**Computed maximum zone-centre phonon frequency without LO shift and mean nearest-neighbour distance of some crystals of two elements**

Here we compare 8 crystals of two elements by their maximum zone-centre phonon frequency without LO shift and mean nearest-neighbour distance. The values are not measured but calculated, with PBE+SOC in VASP. The mean atomic mass needs no calculation of this kind, since it follows from the formula alone.

```
crystal,"max. phonon at Γ, no LO shift (cm⁻¹)",mean nearest-neighbour distance (Å),mean atomic mass (u)
AlSb (zinc blende),304,2.699,74
InSb (zinc blende),164,2.875,118
GaSb (zinc blende),209,2.692,96
AlRh (CsCl type),276,2.600,65
AlCu (CsCl type),239,2.594,45
AlNi (CsCl type),289,2.506,43
PbS (rock salt),46,2.994,120
SnC (zinc blende),544,2.208,65
```

Crystals with a higher maximum zone-centre phonon frequency without LO shift mostly have a smaller mean nearest-neighbour distance. Compare AlSb with AlCu. The maximum zone-centre phonon frequency without LO shift of AlSb is 304 cm⁻¹, that of AlCu 239 cm⁻¹, and yet the mean nearest-neighbour distance of AlSb (2.699 Å) is larger than that of AlCu (2.594 Å).